Crystals that contain germanium: density of states near the Fermi level and Fermi velocity

The density of states near the Fermi level and Fermi velocity shown here were calculated for 9 crystals that contain germanium with VASP 6.6.1 at the r2SCAN level. The calculations start from structures that had already been relaxed with PBEsol. The mean atomic mass is not a calculated result. It follows from the chemical formula.

| crystal | structure | DOS within 0.2 eV of the Fermi level (states/eV per atom) | mean atomic mass (u) | mean Fermi velocity (×10⁵ m/s) |
|---|---|---|---|---|
| AlGe2Sn | Pmm2 | 0.36 | 72.74 | 10.0 |
| MnPd2Ge | Heusler | 0.40 | 85.10 | 7.2 |
| HgGeTeSe | P4/mmm | 0.31 | 119.95 | 6.3 |
| Fe3Ge | Cu3Au type | 0.47 | 60.04 | 4.8 |
| VInGe2 | R3m | 0.46 | 77.76 | 4.6 |
| TiTaGe2 | Pmmm | 0.68 | 93.52 | 4.1 |
| TaGe2Sb | R3m | 0.52 | 111.99 | 3.9 |
| MnCrGeP | P3m1 | 0.54 | 52.63 | 2.5 |
| MnFeCoGe | F-43m | 0.52 | 60.59 | 1.8 |

At 0.68 states/eV per atom, the density of states near the Fermi level of TiTaGe2 is the highest in the table. At 0.31 states/eV per atom, that of HgGeTeSe is the lowest. Most crystals with a higher density of states near the Fermi level have a lower Fermi velocity, with some exceptions. The trend does not always hold. TiTaGe2 has a higher density of states near the Fermi level than MnFeCoGe (0.68 states/eV per atom against 0.52 states/eV per atom), yet its Fermi velocity is higher: 4.1 ×10⁵ m/s compared with 1.8 ×10⁵ m/s.